**Band gaps of crystals that contain oxygen**

Using the unnamed code at the PBE level, we obtain the band gaps for 10 crystals that contain oxygen. The table below summarizes them. The formula of each crystal fixes its mean atomic mass, so this column is not a computed result.

\begin{tabular}{lrr}
\hline
crystal & band gap (eV) & mean atomic mass (u) \\
\hline
IrO (zinc blende) & 0.0 & 104 \\
Sb2O (P4/nmm) & 0.1 & 87 \\
Cd2HgO3 (I4/mmm) & 0.0 & 79 \\
Zn3GeO (P4/mmm) & 0.0 & 57 \\
CoO (R-3m) & 0.0 & 37 \\
Na3LaO3 (I4mm) & 1.0 & 37 \\
MnO (Amm2) & 0.8 & 35 \\
SrAl2O2 (P6/mmm) & 0.0 & 35 \\
Ti3SnO8 (Cmmm) & 1.7 & 33 \\
SiO2 (Immm) & 3.0 & 20 \\
\hline
\end{tabular}

The band gap and the mean atomic mass largely run against each other: where the band gap is larger, the mean atomic mass is usually lower. Sb2O and CoO depart from the trend. With a band gap of 0.1 eV, Sb2O exceeds CoO (0.0 eV), yet the mean atomic mass of Sb2O, 87 u, is higher than that of CoO, 37 u. The tendency fails again for Na3LaO3 and SrAl2O2. Na3LaO3 has the larger band gap, 1.0 eV against 0.0 eV, while its mean atomic mass of 37 u remains higher than the 35 u we find for SrAl2O2.